This table summarizes maximum zone-centre phonon frequency without LO shift, Young's modulus and transverse speed of sound of 17 crystals of three elements, as computed at the PBEsol level with VASP.

| crystal | structure | max. phonon at Γ, no LO shift (cm⁻¹) | Young's modulus (GPa) | transverse speed of sound (km/s) |
|---|---|---|---|---|
| Cs4SnS4 | P-43m | 321.3 | 18.43 | 1.352 |
| Cs2BrCl | Heusler | 94.8 | 23.46 | 1.453 |
| In3SbP2 | Imm2 | 315.3 | 71.01 | 2.301 |
| Pb5TeSe4 | R-3m | 145.4 | 74.49 | 1.879 |
| LaMg2Al3 | P6/mmm | 361.6 | 98.68 | 3.415 |
| Zn2BeS3 | R3m | 584.6 | 102.67 | 3.263 |
| Si5GeSn2 | P-42m | 434.4 | 113.68 | 3.404 |
| ZnAgPt2 | Pmmm | 203.4 | 137.97 | 1.784 |
| ZnCdO2 | P4/mmm | 478.7 | 146.85 | 2.694 |
| ZrPdSi | P-62m | 363.8 | 213.42 | 3.261 |
| Ta3AlRu2 | P4/mmm | 290.1 | 224.91 | 2.530 |
| GePbC2 | P-4m2 | 632.5 | 227.11 | 3.298 |
| B2SbAs | P-4m2 | 673.6 | 237.81 | 4.199 |
| Fe2Ni3Pt | P4/mmm | 286.9 | 250.87 | 2.877 |
| HfTiN | Pmn2_1 | 603.1 | 274.35 | 3.307 |
| TiFe2Sn | Heusler | 272.0 | 295.13 | 3.658 |
| TaVN2 | Pmm2 | 647.4 | 613.09 | 4.752 |

Across the set, Young's modulus spans 18.43 GPa (Cs4SnS4) to 613.09 GPa (TaVN2). Crystals with a higher Young's modulus tend to have a higher transverse speed of sound as well. An exception is Ta3AlRu2, whose Young's modulus of 224.91 GPa exceeds that of LaMg2Al3 (98.68 GPa), yet whose transverse speed of sound (2.530 km/s) is lower than that of LaMg2Al3 (3.415 km/s).